### Calculated surface energy and band gap of films with (11-20) faces

The table below lists the surface energy and band gap of 12 films with (11-20) faces, all calculated with LDA in Quantum ESPRESSO.

```json
[
  {"crystal": "TaNbC2(11-20)", "crystal structure": "R-3m", "film": "4.7 Å", "surface energy (J/m²)": 3.85, "band gap (eV)": 0.00},
  {"crystal": "LiGaO2(11-20)", "crystal structure": "R-3m", "film": "7.2 Å", "surface energy (J/m²)": 1.91, "band gap (eV)": 2.54},
  {"crystal": "Cu2Au(11-20)", "crystal structure": "CdI2 type", "film": "4.1 Å", "surface energy (J/m²)": 1.67, "band gap (eV)": 0.00},
  {"crystal": "Mg3ZnO4(11-20)", "crystal structure": "P3m1", "film": "6.4 Å", "surface energy (J/m²)": 1.48, "band gap (eV)": 2.39},
  {"crystal": "ZnSiN2(11-20)", "crystal structure": "R3m", "film": "9.1 Å", "surface energy (J/m²)": 1.41, "band gap (eV)": 1.23},
  {"crystal": "B2SbAs(11-20)", "crystal structure": "R3m", "film": "3.5 Å", "surface energy (J/m²)": 1.17, "band gap (eV)": 0.98},
  {"crystal": "Ag2F(11-20)", "crystal structure": "CdI2 type", "film": "7.2 Å", "surface energy (J/m²)": 1.02, "band gap (eV)": 0.00},
  {"crystal": "LaY(11-20)", "crystal structure": "WC type", "film": "7.1 Å", "surface energy (J/m²)": 1.02, "band gap (eV)": 0.00},
  {"crystal": "CaHfO2F2(11-20)", "crystal structure": "R3m", "film": "5.5 Å", "surface energy (J/m²)": 1.00, "band gap (eV)": 4.41},
  {"crystal": "RbLiO(11-20)", "crystal structure": "P6_3/mmc", "film": "5.1 Å", "surface energy (J/m²)": 0.55, "band gap (eV)": 1.19},
  {"crystal": "AgAuSeS(11-20)", "crystal structure": "R3m", "film": "6.0 Å", "surface energy (J/m²)": 0.24, "band gap (eV)": 0.00},
  {"crystal": "CsICl2(11-20)", "crystal structure": "R-3m", "film": "12.0 Å", "surface energy (J/m²)": 0.15, "band gap (eV)": 2.08}
]
```

As far as this table goes, the band gap and the surface energy seem to be unrelated. TaNbC2(11-20) has the highest surface energy in the table, 3.85 J/m², and CsICl2(11-20) the lowest surface energy, 0.15 J/m².